## Table of minimum direct gaps for crystals that contain aluminium

This table holds calculated minimum direct gaps for 10 crystals that contain aluminium. The method was PBEsol, run in GPAW. Before these calculations, the structures had been relaxed with r2SCAN. Mean atomic mass depends only on the formula. It is not a result of the calculations.

| crystal | structure | mean atomic mass (u) | minimum direct gap (eV) |
|---|---|---|---|
| ScAl2BiO6 | P-3m1 | 40 | 2.383 |
| AlCoBi2O6 | R3 | 60 | 0.736 |
| LaAl2BiO6 | P-3m1 | 50 | 2.450 |
| Al2GaSb3 | Imm2 | 81 | 0.885 |
| AlInP2 | R3m | 51 | 1.490 |
| BaLaTiAlO6 | F-43m | 45 | 2.833 |
| ZnAlNO | Pmc2_1 | 31 | 2.327 |
| YAl2BiO6 | P-3m1 | 45 | 2.324 |
| Al2SiO5 | C2/c | 20 | 5.768 |
| AlGa2InP4 | Amm2 | 51 | 1.370 |

Al2SiO5 has the largest minimum direct gap in the table, at 5.768 eV. AlCoBi2O6 has the smallest, at 0.736 eV. In most pairs of crystals, the one with the higher mean atomic mass has the smaller minimum direct gap. BaLaTiAlO6 is an exception. Its mean atomic mass is higher than that of ZnAlNO, 45 u against 31 u. Yet its minimum direct gap is larger, 2.833 eV against 2.327 eV. Some of these crystals exist only on paper. Calculations of this kind do not show which can be made.